# Computed distance to the site's neighbours, density of states near the Fermi level and substitution energy for a set of point defects in crystals that contain palladium

Using the unnamed code with PBE, we calculated the distance to the site's neighbours, density of states near the Fermi level and substitution energy of 14 point defects in crystals that contain palladium. The table summarizes the values.

```
crystal     crystal structure                             defect  mean distance to neighbours (Å)  DOS within 0.4 eV of the Fermi level (states/eV per atom)  substitution energy (eV)
LaPd2Ge2               I4/mmm         Zr-doped, cell of 25 atoms                           3.2997                                                       0.56                      1.56
Mg2AgPd                P4/mmm         Pb-doped, cell of 32 atoms                           3.1367                                                       0.33                      0.53
Ta2PdSe3S3                  –  Bi-doped, sheet, cell of 27 atoms                           2.9250                                                       0.22                      1.39
CuPdSi2Ge2                R3m         In-doped, cell of 24 atoms                           2.8495                                                       0.35                     -0.24
Pd3Ru3Re2                C2/m         Au-doped, cell of 32 atoms                           2.7978                                                       1.07                      0.35
BaSrPd4As4               C2/m         Sb-doped, cell of 30 atoms                           2.7645                                                       0.45                      0.03
Zn2NiPd                  Pmmm         Cd-doped, cell of 32 atoms                           2.7637                                                       0.34                      1.46
YPd3I2N2                   Cc         Br-doped, cell of 32 atoms                           2.7358                                                       0.40                     -0.30
Cu5Au2Pd               P4/mmm         Mg-doped, cell of 32 atoms                           2.7083                                                       0.30                     -0.69
PdSi                     Pnma          C-doped, cell of 32 atoms                           2.6235                                                       0.30                      3.46
NiPdPt2Si4                 Pm         Fe-doped, cell of 32 atoms                           2.5755                                                       0.28                     -0.08
ZrTi2PdSi4                 Pm         Co-doped, cell of 32 atoms                           2.4676                                                       0.61                      0.12
GdPd2P2                I4/mmm         Li-doped, cell of 25 atoms                           2.4632                                                       0.52                     -0.32
CoPdO2                   R-3m          P-doped, cell of 28 atoms                           2.0885                                                       0.52                      2.83
```

No consistent pattern links the distance to the site's neighbours to the substitution energy here. Each defect is neutral, and the pure elements serve as the source and sink for the atoms exchanged.